We calculated the density, band gap and effective hole mass of 10 crystals of space group P3m1 with PBE in VASP 6.6.1. The results are collected in the table.

```json
[
  {"crystal": "Ga3As2P", "density (g/cm³)": 4.74, "band gap (eV)": 0.5, "hole mass (mₑ)": 0.091},
  {"crystal": "CuAuI2", "density (g/cm³)": 6.83, "band gap (eV)": 0.3, "hole mass (mₑ)": 0.206},
  {"crystal": "Al6SbAs5", "density (g/cm³)": 3.70, "band gap (eV)": 0.6, "hole mass (mₑ)": 0.275},
  {"crystal": "Al2GaInAs2P2", "density (g/cm³)": 3.96, "band gap (eV)": 0.7, "hole mass (mₑ)": 0.278},
  {"crystal": "BeCd3Se2S2", "density (g/cm³)": 4.76, "band gap (eV)": 1.0, "hole mass (mₑ)": 0.382},
  {"crystal": "Mg6SeS5", "density (g/cm³)": 2.25, "band gap (eV)": 2.7, "hole mass (mₑ)": 0.730},
  {"crystal": "Al7GaN8", "density (g/cm³)": 3.57, "band gap (eV)": 3.4, "hole mass (mₑ)": 0.798},
  {"crystal": "Zn3Pb5SeS7", "density (g/cm³)": 5.46, "band gap (eV)": 0.8, "hole mass (mₑ)": 1.700},
  {"crystal": "KTiTlF6", "density (g/cm³)": 4.51, "band gap (eV)": 3.9, "hole mass (mₑ)": 2.046},
  {"crystal": "ScAlP2", "density (g/cm³)": 2.36, "band gap (eV)": 1.6, "hole mass (mₑ)": 2.270}
]
```

The largest effective hole mass belongs to ScAlP2 (2.270 mₑ). The smallest belongs to Ga3As2P (0.091 mₑ). As a tendency, the band gap is larger for the crystals with a larger effective hole mass. The tendency fails for Zn3Pb5SeS7 and Mg6SeS5. Although Zn3Pb5SeS7 has the larger effective hole mass, 1.700 mₑ against 0.730 mₑ, its band gap of 0.8 eV is smaller than the 2.7 eV of Mg6SeS5. The mean effective hole mass is 0.215 mₑ for the 3 crystals that contain arsenic and 1.162 mₑ for all others.